**Calculated formation energy and elastic constant C11 for crystals of two elements**

For each of 8 crystals of two elements, the table gives the formation energy and elastic constant C11 as calculated with PBE in SIESTA 5.4.2.

```
crystal   structure  formation energy (eV/atom)  C11 (GPa)
ZrN       NiAs type                       -1.92        465
TiPt      CsCl type                       -0.81        169
PdO        P4_2/mmc                       -0.50        208
Ni3Si    Cu3Au type                       -0.47        330
Al3Mo        I4/mmm                       -0.26        160
CdPt3    Cu3Au type                       -0.19        220
Al2Mo        I4/mmm                       -0.08        102
InAg3    Cu3Au type                       -0.03         97
```

As a tendency, a higher formation energy goes with a lower elastic constant C11. For Ni3Si and TiPt the order is different: Ni3Si has the higher formation energy (-0.47 eV/atom versus -0.81 eV/atom), while its elastic constant C11 (330 GPa) is higher than that of TiPt (169 GPa). Values of formation energy range from -1.92 eV/atom for ZrN to -0.03 eV/atom for InAg3.